## Survey of shear modulus and density in crystals that contain germanium

Each row gives the calculated shear modulus and density for one of 11 crystals that contain germanium. The calculations used LDA, run in CP2K.

| crystal | structure | shear modulus (GPa) | density (g/cm³) |
|---|---|---|---|
| MgGeN2 | P3m1 | 78.48 | 4.44 |
| SiGeS4 | P-4m2 | 21.77 | 3.15 |
| GeSnTe4 | P-3m1 | 13.16 | 6.86 |
| Si3Ge | P2/m | 63.87 | 3.25 |
| GeSn2Te4 | C2/m | 16.05 | 6.52 |
| Sc2Ge2Te5 | P-3m1 | 24.96 | 5.94 |
| GeSeS | P-3m1 | 21.30 | 5.05 |
| Al2Ge2Te5 | P-3m1 | 20.20 | 5.94 |
| Ge7C | R3 | 47.28 | 6.14 |
| Si5Ge | P3m1 | 64.43 | 2.96 |
| Cd2SiGeAs4 | I-4 | 33.30 | 5.46 |

No crystal in the table exceeds the shear modulus of MgGeN2, which is 78.48 GPa. None falls below that of GeSnTe4, which is 13.16 GPa. Crystals with a higher shear modulus tend to have a lower density. An exception is Ge7C. With a higher shear modulus than GeSeS (47.28 GPa and 21.30 GPa), it has the higher density (6.14 g/cm³ and 5.05 g/cm³). Crystals that contain tellurium, 4 in number, show a mean shear modulus of 18.59 GPa, while the others show 47.20 GPa.